Calculated substitution energy and change in volume per atom for gold-doped crystals that contain ruthenium

In this section we look at 7 gold-doped crystals that contain ruthenium, whose substitution energy and change in volume per atom were calculated with MACE-MPA-0 in MACE 0.3.16 and are given in the table below.

| crystal | crystal structure | defect | substitution energy (eV) | change in volume (%) |
|---|---|---|---|---|
| Al2Ru | I4/mmm | Au-doped, cell of 27 atoms | 1.981 | 1.590 |
| PtRu2 | R32 | Au-doped, cell of 24 atoms | 1.278 | 1.202 |
| Ti2Al2RhRu3 | P4/mmm | Au-doped, cell of 32 atoms | 1.313 | 0.897 |
| IrRu | Cm | Au-doped, cell of 30 atoms | 1.497 | 0.660 |
| Al4NiPtIrRu | Pmmm | Au-doped, cell of 32 atoms | 1.449 | 0.586 |
| Ta3Ru | P4/mmm | Au-doped, cell of 32 atoms | 1.479 | 0.574 |
| Ru | hcp | Au-doped, cell of 36 atoms | 1.523 | 0.476 |

In this table, the change in volume per atom and the substitution energy show no clear relation to each other. The change in volume per atom is largest for Au-doped Al2Ru, where it reaches 1.590 %, and smallest for Au-doped Ru, where it comes to 0.476 %. The defect energies are for neutral defects, with atoms exchanged with the pure elements.